**Volume per atom, density and formation energy of selected crystals of space group P2_1/m that contain sulfur**

For 13 crystals of space group P2_1/m that contain sulfur, the volume per atom, density and formation energy given below were computed with UPET at the PET-OMat-S+D3(BJ) level. Values of the mean atomic mass follow from the formula of each crystal and are not calculation results.

| crystal | volume per atom (Å³) | mean atomic mass (u) | density (g/cm³) | formation energy (eV/atom) |
|---|---|---|---|---|
| CdSCl | 22.305 | 59.97 | 4.5 | -0.83 |
| In3BiS6 | 22.864 | 74.58 | 5.4 | -0.62 |
| ZrHfS4 | 21.671 | 66.33 | 5.1 | -1.69 |
| WMoSe3S | 19.335 | 91.46 | 7.9 | -0.71 |
| HgSCl | 25.213 | 89.37 | 5.9 | -0.40 |
| Sn2Se3S | 25.084 | 84.40 | 5.6 | -0.42 |
| SnSeS | 24.346 | 76.58 | 5.2 | -0.46 |
| W2SeS3 | 18.260 | 90.47 | 8.2 | -0.85 |
| Hg2SeS | 25.448 | 128.05 | 8.4 | -0.16 |
| HfSeS | 23.098 | 96.51 | 6.9 | -1.52 |
| SbAsS2I2 | 27.906 | 85.77 | 5.1 | -0.45 |
| W2Se3S | 19.439 | 106.11 | 9.1 | -0.65 |
| ZnSCl | 18.761 | 44.30 | 3.9 | -0.84 |

In general, the formation energy is higher where the volume per atom is larger, although the relation is not strict. A counterexample is given by HfSeS and WMoSe3S. With a volume per atom of 23.098 Å³, HfSeS exceeds WMoSe3S (19.335 Å³) in this respect, but its formation energy, -1.52 eV/atom, is lower than the -0.71 eV/atom found for WMoSe3S. A comparable exception arises for ZrHfS4 and ZnSCl. The larger volume per atom belongs to ZrHfS4 (21.671 Å³, compared with 18.761 Å³ for ZnSCl), but the formation energy of ZrHfS4, -1.69 eV/atom, is lower than that of ZnSCl, -0.84 eV/atom. Although In3BiS6 and HfSeS have nearly the same volume per atom (22.864 Å³ and 23.098 Å³), their formation energy differs clearly, at -0.62 eV/atom and -1.52 eV/atom. The largest volume per atom in the table, 27.906 Å³, belongs to SbAsS2I2, and the smallest, 18.260 Å³, to W2SeS3. The mean volume per atom is 19.011 Å³ for the 3 crystals that contain tungsten and 23.670 Å³ for all others.